For 18 crystals of space group I-42d, the lattice parameter a and density come from calculations with LAK in VASP. The table collects them.

| crystal | a (Å) | density (g/cm³) |
|---|---|---|
| GaAuTe2 | 6.380 | 6.80 |
| InAuTe2 | 6.565 | 6.67 |
| CdPbP2 | 6.125 | 5.56 |
| InAgSe2 | 6.291 | 5.31 |
| SiPbP2 | 6.697 | 5.15 |
| ZnGeAs2 | 5.775 | 5.03 |
| CdSiAs2 | 6.021 | 4.80 |
| SiGe2Sn | 5.939 | 4.67 |
| CdSnP2 | 6.028 | 4.56 |
| AgBS2 | 5.616 | 4.51 |
| GeSe2 | 5.988 | 4.36 |
| CdGeP2 | 5.859 | 4.36 |
| MgGeN2 | 4.691 | 4.32 |
| MgGeAs2 | 5.998 | 4.01 |
| CdSiP2 | 5.777 | 3.83 |
| MgSiN2 | 4.581 | 3.15 |
| MgGeP2 | 5.770 | 2.93 |
| LiBS2 | 5.359 | 2.27 |

- The density is highest for GaAuTe2 (6.80 g/cm³) and lowest for LiBS2 (2.27 g/cm³).
- The density and the lattice parameter a tend to rise together. A higher density usually comes with a larger lattice parameter a.
- An exception to the trend: ZnGeAs2 has a higher density than MgGeAs2 (5.03 g/cm³ against 4.01 g/cm³), but a smaller lattice parameter a (5.775 Å against 5.998 Å).
- Of the crystals in the table, 4 contain magnesium. They average 3.60 g/cm³ in density. The remaining crystals average 4.85 g/cm³.
- Compare GeSe2 (density 4.36 g/cm³, lattice parameter a 5.988 Å) with MgGeN2 (density 4.32 g/cm³, lattice parameter a 4.691 Å). The densities nearly match, the lattice parameters a do not.